### The band gaps of crystals of space group R3m

The following table contains the band gaps of 10 crystals of space group R3m. These values were obtained by calculation with r2SCAN, run in GPAW. Prior to these calculations, rev-vdW-DF2 had been used to relax the crystal structures. No calculation was needed for the mean atomic mass, which was derived from the formula of each crystal.

| crystal | mean atomic mass (u) | band gap (eV) |
|---|---|---|
| PbIBr | 138 | 2.790 |
| Ga2AsBr | 74 | 1.427 |
| InPO3 | 39 | 1.369 |
| WS2 | 83 | 1.128 |
| GeTe | 100 | 0.591 |
| GaTe | 99 | 0.476 |
| ScGeSbSe4 | 79 | 0.156 |
| ScGeSbTe4 | 107 | 0.000 |
| TaC | 96 | 0.000 |
| WC | 98 | 0.000 |

Across these crystals, the mean atomic mass varied without any evident pattern with respect to the band gap. Splitting the table gave a mean band gap of 0.249 eV for the 3 crystals that contain germanium and of 1.027 eV for the others.